For this comparison I took 12 crystals of space group P6_3/mcm and calculated their mean nearest-neighbour distance, lattice parameter c and formation energy with r2SCAN, using the unnamed code.

| crystal | mean nearest-neighbour distance (Å) | c (Å) | formation energy (eV/atom) |
|---|---|---|---|
| La5Sn3 | 3.31 | 7.08 | -0.82 |
| Th5Bi3 | 3.25 | 6.49 | -0.52 |
| Y5Si3Ge | 2.95 | 6.38 | -0.76 |
| Y5Si3B | 2.83 | 6.39 | -0.64 |
| Y5Si3H | 2.81 | 6.26 | -0.82 |
| Ba3C | 2.79 | 7.32 | 0.24 |
| Y5Si3C | 2.77 | 6.46 | -0.75 |
| Ba3O | 2.75 | 6.91 | -1.29 |
| Ta5Si3 | 2.60 | 5.24 | -0.54 |
| W5Ge3 | 2.56 | 5.16 | 0.34 |
| Mo5Ge3 | 2.55 | 5.12 | 0.01 |
| Ta5C3 | 2.32 | 5.08 | 0.06 |

Of all the crystals in the table, La5Sn3 has the largest mean nearest-neighbour distance, 3.31 Å. The smallest mean nearest-neighbour distance, 2.32 Å, belongs to Ta5C3. I see a general tendency for the lattice parameter c to be larger when the mean nearest-neighbour distance is larger. It is a tendency, not a law. Y5Si3Ge and Ba3O break the pattern. With 2.95 Å, Y5Si3Ge has the larger mean nearest-neighbour distance (against 2.75 Å for Ba3O), while its lattice parameter c of 6.38 Å is smaller than the 6.91 Å of Ba3O.